Calculated density and volume per atom are tabulated for 15 crystals of space group P3m1 that contain palladium. Calculations were done with SevenNet-0 in SevenNet 0.13.0. No calculation was needed for the mean atomic mass, which follows directly from the formula.

```json
[
  {"crystal": "PdPtBiI", "mean atomic mass (u)": 159, "density (g/cm³)": 11.12, "volume per atom (Å³)": 23.80},
  {"crystal": "PdPtSbI", "mean atomic mass (u)": 138, "density (g/cm³)": 9.97, "volume per atom (Å³)": 22.91},
  {"crystal": "PdPtAsI", "mean atomic mass (u)": 126, "density (g/cm³)": 9.79, "volume per atom (Å³)": 21.35},
  {"crystal": "HgPd5", "mean atomic mass (u)": 122, "density (g/cm³)": 12.31, "volume per atom (Å³)": 16.47},
  {"crystal": "InCuAuPd", "mean atomic mass (u)": 120, "density (g/cm³)": 10.22, "volume per atom (Å³)": 19.56},
  {"crystal": "PdPtPI", "mean atomic mass (u)": 115, "density (g/cm³)": 9.59, "volume per atom (Å³)": 19.89},
  {"crystal": "Al2Cu2Au3Pd2", "mean atomic mass (u)": 109, "density (g/cm³)": 11.86, "volume per atom (Å³)": 15.32},
  {"crystal": "NiPdTeSe", "mean atomic mass (u)": 93, "density (g/cm³)": 8.18, "volume per atom (Å³)": 18.86},
  {"crystal": "Co2Ni2PdPt", "mean atomic mass (u)": 89, "density (g/cm³)": 11.73, "volume per atom (Å³)": 12.67},
  {"crystal": "CoPd", "mean atomic mass (u)": 83, "density (g/cm³)": 10.13, "volume per atom (Å³)": 13.55},
  {"crystal": "Co3Ni2Pd5", "mean atomic mass (u)": 83, "density (g/cm³)": 10.23, "volume per atom (Å³)": 13.41},
  {"crystal": "CoNiPd", "mean atomic mass (u)": 75, "density (g/cm³)": 9.81, "volume per atom (Å³)": 12.65},
  {"crystal": "MnCo9PdPt", "mean atomic mass (u)": 74, "density (g/cm³)": 10.51, "volume per atom (Å³)": 11.68},
  {"crystal": "MnFePd", "mean atomic mass (u)": 72, "density (g/cm³)": 9.46, "volume per atom (Å³)": 12.71},
  {"crystal": "Co5Ni4Pd", "mean atomic mass (u)": 64, "density (g/cm³)": 9.24, "volume per atom (Å³)": 11.43}
]
```

The volume per atom ranges from 11.43 Å³ for Co5Ni4Pd to 23.80 Å³ for PdPtBiI. A tendency is seen: as the volume per atom rises, the mean atomic mass mostly rises with it. Compare PdPtPI (volume per atom 19.89 Å³, mean atomic mass 115 u) with HgPd5 (volume per atom 16.47 Å³, mean atomic mass 122 u). PdPtPI has the larger volume per atom, yet the lower mean atomic mass. The 4 crystals that contain iodine have a mean volume per atom of 21.99 Å³, the others a mean of 14.39 Å³. The volume per atom increases at each step down the group: PdPtPI 19.89 Å³, PdPtAsI 21.35 Å³, PdPtSbI 22.91 Å³, PdPtBiI 23.80 Å³.